The values below are calculated with HSE06@PBE in GPAW 26.7.0 and cover the band gaps of 18 crystals of space group Amm2 that contain sulfur. Before these calculations, the crystal structures are relaxed with PBE. Only the mean atomic mass derives from the formula itself, not from the calculations. Calculations of this kind do not show whether all of these crystals can be made, and some of them exist only on paper.

<table>
<tr><th>crystal</th><th>mean atomic mass (u)</th><th>band gap (eV)</th></tr>
<tr><td>Cd4TeSe2S</td><td>95.9</td><td>0.856</td></tr>
<tr><td>KLiAu2S2</td><td>84.0</td><td>2.740</td></tr>
<tr><td>Ag5PS4I2</td><td>79.4</td><td>2.145</td></tr>
<tr><td>Ag5PS4Cl2</td><td>64.1</td><td>2.492</td></tr>
<tr><td>MgCd3S4</td><td>61.2</td><td>2.367</td></tr>
<tr><td>MgZnCd2S4</td><td>55.3</td><td>2.736</td></tr>
<tr><td>Zn3CdS4</td><td>54.6</td><td>2.638</td></tr>
<tr><td>Rb5LiS6</td><td>52.2</td><td>2.470</td></tr>
<tr><td>MgZnCd2S2O2</td><td>51.3</td><td>2.231</td></tr>
<tr><td>MgZn3SeS3</td><td>49.4</td><td>2.873</td></tr>
<tr><td>CaZn3S4</td><td>45.6</td><td>3.027</td></tr>
<tr><td>Mg2Zn2SeS3</td><td>44.3</td><td>3.104</td></tr>
<tr><td>CsK5S6</td><td>43.4</td><td>2.551</td></tr>
<tr><td>Mg3ZnSeS3</td><td>39.2</td><td>3.372</td></tr>
<tr><td>Cd2SeSO8</td><td>38.7</td><td>3.882</td></tr>
<tr><td>K5LiS6</td><td>32.9</td><td>2.415</td></tr>
<tr><td>KNa2S3</td><td>30.2</td><td>2.181</td></tr>
<tr><td>Na2LiS3</td><td>24.8</td><td>1.620</td></tr>
</table>

Of all crystals listed, Cd2SeSO8 shows the largest band gap, at 3.882 eV, while Cd4TeSe2S shows the smallest, at 0.856 eV. No consistent trend links the mean atomic mass to the band gap among the crystals listed.